Below are mean nearest-neighbour distances of 19 crystals of space group P4/mmm, calculated with r2SCAN using the unnamed code. Unlike the other columns, the mean atomic mass needs no calculation beyond the formula. Calculations of this kind do not show whether all of these crystals can be made, and some exist only on paper.

| crystal | mean atomic mass (u) | mean nearest-neighbour distance (Å) |
|---|---|---|
| La2TlCdAg4 | 128.26 | 3.111 |
| Al4CuIr5 | 113.26 | 2.555 |
| InMo3 | 100.67 | 2.746 |
| La2SeS | 97.21 | 3.001 |
| TiMo7 | 89.94 | 2.724 |
| HfVCo2 | 86.82 | 2.630 |
| LaNdS2 | 86.82 | 2.919 |
| KLaZr2Se6 | 83.43 | 2.809 |
| InSb2BrO4 | 62.78 | 2.325 |
| AlNi5As | 56.48 | 2.369 |
| Ba2NbFeO6 | 51.94 | 2.150 |
| SrLuFe2O5 | 50.47 | 2.086 |
| NbAl5Co4 | 46.35 | 2.486 |
| ZrHfH4 | 45.62 | 2.045 |
| Sr3MgO4 | 43.90 | 2.306 |
| Zn3GeO4 | 41.60 | 2.100 |
| Ca3PbF8 | 39.95 | 2.386 |
| Li2TiNb | 38.66 | 2.714 |
| NbV3N4 | 37.72 | 2.030 |

Mean nearest-neighbour distance ranges from 2.030 Å for NbV3N4 up to 3.111 Å for La2TlCdAg4. On the whole, mean nearest-neighbour distance follows mean atomic mass: where the mean atomic mass is higher, the mean nearest-neighbour distance tends to be larger. The trend does not hold for Ba2NbFeO6 and Li2TiNb. Although the mean atomic mass of Ba2NbFeO6 is higher (51.94 u versus 38.66 u), its mean nearest-neighbour distance is smaller (2.150 Å versus 2.714 Å).